For 10 point defects in crystals that contain germanium, I calculated the density of states near the Fermi level and outward shift of the neighbours with r2SCAN as implemented in the unnamed code. The results are collected in the following table.

```
crystal     crystal structure                                                                        defect  DOS within 0.4 eV of the Fermi level (states/eV per atom)  mean outward shift of neighbours (Å)
Si5Ge3C2                   Cm                                     C vacancy (site 1 of 2), cell of 29 atoms                                                        0.2                                -0.060
W4Si5Ge3                 Amm2                    Si-on-W antisite (next to 2 Ge and 8 Si), cell of 24 atoms                                                        0.2                                 0.030
Ge7Pb                    Pmm2                             Pb-on-Ge antisite (site 4 of 5), cell of 32 atoms                                                        0.1                                 0.175
SiGeSn2                  P3m1                          Si vacancy (next to 1 Ge and 3 Sn), cell of 31 atoms                                                        0.2                                -0.291
Si3Ge7C4                  R3m                                     C vacancy (site 3 of 4), cell of 41 atoms                                                        0.2                                -0.238
PdPtGe                     Pm                             Pt-on-Pd antisite (site 1 of 3), cell of 27 atoms                                                        0.2                                -0.014
Si3GeSn2C4                R3m                              Ge-on-C antisite (site 3 of 4), cell of 30 atoms                                                        0.1                                 0.267
ScAgGe                  P-62m                   Ag-on-Ge antisite (next to 3 Ag and 6 Sc), cell of 27 atoms                                                        0.4                                 0.036
Ti2SiGe                  C2/m  Ti-on-Ge antisite, +2.4% biaxial strain in the (001) plane, cell of 36 atoms                                                        0.6                                -0.039
Si3Ge3Sn2                  Pm                             Ge-on-Sn antisite (site 1 of 2), cell of 32 atoms                                                        0.1                                -0.139
```

The smallest outward shift of the neighbours in this set is that of the Si vacancy in SiGeSn2 (-0.291 Å), and the largest is that of the Ge-on-C antisite in Si3GeSn2C4 (0.267 Å). For these crystals, knowing the outward shift of the neighbours says little about the density of states near the Fermi level.